## Calculated work function and density of states near the Fermi level of single layers

The table below gives the work function and density of states near the Fermi level of 8 single layers, all calculated with LDA in Quantum ESPRESSO 7.5. These calculations start from structures relaxed earlier with PBEsol.

| crystal | work function (eV) | DOS within 0.2 eV of the Fermi level (states/eV per atom) |
|---|---|---|
| HfPbPBr | 4.30 | 0.40 |
| ZrPbPBr | 4.46 | 0.40 |
| ReMoSe2S2 | 4.57 | 0.47 |
| ReMoTe4 | 4.62 | 0.37 |
| TiMoTe4 | 5.01 | 0.64 |
| VMoSe4 | 5.66 | 0.65 |
| HfVS4 | 5.94 | 0.57 |
| NbSeS | 6.02 | 0.90 |

In most cases a larger work function goes with a higher density of states near the Fermi level, although there are exceptions. The trend breaks down for ReMoTe4 and HfPbPBr. Although ReMoTe4 has the larger work function of the two (4.62 eV and 4.30 eV), its density of states near the Fermi level is lower than that of HfPbPBr (0.37 states/eV per atom and 0.40 states/eV per atom). Of all the crystals here, NbSeS has the highest density of states near the Fermi level (0.90 states/eV per atom) and ReMoTe4 the lowest (0.37 states/eV per atom). If you take the 3 crystals that contain selenium, their mean density of states near the Fermi level comes to 0.67 states/eV per atom, against 0.48 states/eV per atom for the remainder.